### Calculated longitudinal speed of sound and transverse speed of sound of crystals of space group Cm

Here we present longitudinal speed of sound and transverse speed of sound for 16 crystals of space group Cm, all calculated with PET-OMat-S in UPET.

| crystal | longitudinal speed of sound (km/s) | transverse speed of sound (km/s) |
|---|---|---|
| Al3GaIn2Sb5As | 4.075 | 2.299 |
| Hf6CoNi3Si6 | 5.271 | 2.902 |
| TaBiSe4 | 1.984 | 1.067 |
| TaNb5CN2 | 6.389 | 3.310 |
| YSc2In3N6 | 6.652 | 3.801 |
| Si7Ge5 | 6.355 | 3.866 |
| Si3GeSnC | 5.673 | 3.033 |
| Si3Ge2Pb3C4 | 4.037 | 2.023 |
| Si3GeSn4 | 4.498 | 2.646 |
| Ga2In4As3P3 | 4.485 | 2.531 |
| Al3Ga2Sb2As3 | 4.829 | 2.806 |
| Hf3Nb3C2N4 | 6.519 | 3.688 |
| CdCu2PbTeS3 | 3.677 | 1.762 |
| Ge3C | 5.363 | 3.146 |
| YSc2Ga2InN6 | 6.475 | 3.546 |
| Al6NiPt3Ru2 | 5.227 | 2.598 |

- YSc2In3N6 shows the highest longitudinal speed of sound in the table, at 6.652 km/s, while TaBiSe4 shows the lowest, at 1.984 km/s.
- Crystals with a higher longitudinal speed of sound tend to have a higher transverse speed of sound as well.
- For Hf3Nb3C2N4 and Si7Ge5 the pattern is reversed: Hf3Nb3C2N4 leads in longitudinal speed of sound (6.519 km/s against 6.355 km/s), yet its transverse speed of sound is lower (3.688 km/s against 3.866 km/s).
- The 4 crystals that contain nitrogen have a mean longitudinal speed of sound of 6.509 km/s, compared with 4.623 km/s for the rest.